## Survey of ionisation energy and minimum direct gap in films that contain magnesium

Listed below are 6 films that contain magnesium with their ionisation energy and minimum direct gap. All values were computed with r2SCAN+D3(BJ) using VASP 6.6.1. All structures had been relaxed with r2SCAN before these calculations.

```
crystal            crystal structure    film  ionisation energy (eV)  minimum direct gap (eV)
MgGeN2(11-20)                    R3m   6.4 Å                   5.234                     1.34
Mg2Si(110)              antifluorite  11.2 Å                   4.082                     0.74
MgHgSe2(11-20)                   R3m   8.6 Å                   6.079                     1.75
MgF2(001)                     rutile   7.5 Å                   8.164                     6.92
MgS(10-10)                    P6_3mc   3.5 Å                   4.898                     1.58
Mg3HgSe2S2(11-20)               P3m1  10.4 Å                   6.093                     2.15
```

Of all entries, MgF2(001) has the largest minimum direct gap, at 6.92 eV. Mg2Si(110) has the smallest, at 0.74 eV. Where the minimum direct gap is larger, the ionisation energy is mostly higher too. The trend does not hold for MgS(10-10) against MgGeN2(11-20). Although MgS(10-10) has a larger minimum direct gap, 1.58 eV compared with 1.34 eV, its ionisation energy of 4.898 eV is lower than the 5.234 eV of MgGeN2(11-20).